Table of surface energy and mean nearest-neighbour distance for films that contain zirconium

Using UPET 0.3.1 with PET-OMat-S, surface energy and mean nearest-neighbour distance were computed for 13 films that contain zirconium, and these values make up the table below.

```
crystal          crystal structure    film  surface energy (J/m²)  mean nearest-neighbour distance (Å)
ZrVC2(110)                  P4/mmm   4.4 Å                   1.12                               2.0608
ZrTiN2(11-20)                P-6m2   7.7 Å                   2.08                               2.0757
ZrHfO4(001)                 P2_1/c   8.1 Å                   1.36                               2.0221
Zr2AsN(110)                 P4/mmm  10.1 Å                  -0.28                               2.3118
Zr2SiC(010)                 Pmc2_1   5.0 Å                   1.89                               2.3324
Zr2TiC3(001)                  Immm  14.6 Å                   2.84                               2.2197
ZrPtSi(010)                   Pnma   3.9 Å                   2.09                               2.5857
Ce2ZrO6(10-10)               P-3m1   6.5 Å                   1.12                               2.1186
MgZr2TiBi2(100)               Immm   8.3 Å                   0.89                               2.9693
ZrHfTiN3(010)                 Imm2   4.4 Å                   1.20                               2.1457
ZrGe(100)                NiAs type   9.4 Å                   1.40                               2.7157
ZrSe2(100)                  Pca2_1  10.0 Å                   0.65                               2.6032
ZrTaCN(11-20)                  R3m   9.6 Å                   2.53                               2.1586
```

At the top of the range stands MgZr2TiBi2(100), with a mean nearest-neighbour distance of 2.9693 Å. At the bottom stands ZrHfO4(001), with 2.0221 Å. No clear connection between surface energy and mean nearest-neighbour distance can be read from these values. For ZrTiN2(11-20) the surface energy is 2.08 J/m², for ZrPtSi(010) it is 2.09 J/m², nearly equal. Their mean nearest-neighbour distance, however, is 2.0757 Å and 2.5857 Å respectively.